# Density and band gap in crystals of two elements

I calculated the density and band gap of 10 crystals of two elements with PBE0, using the unnamed code, and the table lists the results.

| crystal | structure | density (g/cm³) | band gap (eV) |
|---|---|---|---|
| SrTe | rock salt | 4.74 | 3.15 |
| InPd | CsCl type | 10.49 | 0.00 |
| SiO2 | P4_2/nmc | 3.05 | 7.92 |
| MgTe | wurtzite | 3.73 | 3.95 |
| SiO2 | I-42d | 2.22 | 8.37 |
| Mg3Sb2 | P-3m1 | 3.99 | 1.30 |
| SiS2 | I-42d | 2.29 | 4.99 |
| SiGe | wurtzite | 3.93 | 1.62 |
| MgSe | wurtzite | 3.26 | 4.29 |
| SrCl2 | fluorite | 3.08 | 7.32 |

I see a general tendency for the band gap to be smaller in crystals whose density is higher. SrTe has a higher density than Mg3Sb2 (4.74 g/cm³ against 3.99 g/cm³), yet its band gap is larger: 3.15 eV against 1.30 eV. Of the crystals listed, SiO2 (I-42d) has the largest band gap, 8.37 eV, and InPd the smallest, 0.00 eV.